### Data brief: band gaps of crystals that contain sulfur

For 7 crystals that contain sulfur, the band gaps were calculated with mTASK using VASP 6.6.1. The results are tabulated below. The crystal structures had been relaxed with PBEsol before these calculations. The mean atomic mass in the table was not a calculated result but followed from the formula.

| crystal | structure | mean atomic mass (u) | band gap (eV) |
|---|---|---|---|
| Ga2AgAsS2 | I-4m2 | 64.4 | 1.4 |
| BaS3 | P-42_1m | 58.4 | 2.6 |
| Zn3Al3As2PS3 | Cm | 46.2 | 3.2 |
| ZnS | P6_3/mmc | 48.7 | 2.6 |
| InAgS2 | R-3m | 71.7 | 0.5 |
| MgZnS2 | P3m1 | 38.5 | 4.5 |
| LaNbS4 | C2/c | 60.0 | 1.0 |

The band gap was largest for MgZnS2, with 4.5 eV, and smallest for InAgS2, with 0.5 eV. The mean atomic mass mostly fell as the band gap rose across the table. Ga2AgAsS2 (band gap 1.4 eV, mean atomic mass 64.4 u) and LaNbS4 (band gap 1.0 eV, mean atomic mass 60.0 u) did not fit: the crystal with the larger band gap had the higher mean atomic mass. The mean band gap was 3.4 eV for the 3 crystals that contain zinc and 1.4 eV for all other entries.